This table collects 8 crystals of two elements. Their volume per atom, density and net spin moment per atom were calculated with GPAW 26.7.0 at the PBEsol level.

\begin{tabular}{lrrrr}
\hline
crystal & structure & volume per atom (Å³) & density (g/cm³) & net moment per atom (μB) \\
\hline
FeF3 & ReO3 type & 14.629 & 3.20 & 1.2 \\
CrF2 & P2\_1/c & 12.960 & 3.84 & 1.3 \\
MnO & Cmc2\_1 & 12.191 & 4.83 & 0.0 \\
AlCo & NiAs type & 11.987 & 5.95 & 0.3 \\
TiFe2 & P6\_3/mmc & 11.969 & 7.38 & 0.4 \\
MnZn & CsCl type & 12.681 & 7.88 & 1.4 \\
Fe7Co & Cmmm & 11.000 & 8.49 & 2.1 \\
Mn3Ga & Pm-3n & 11.245 & 8.66 & 0.2 \\
\hline
\end{tabular}

We see no clear connection between density and net spin moment per atom across these crystals. The largest net spin moment per atom in this set belongs to Fe7Co (2.1 μB). The smallest belongs to MnO (0.0 μB).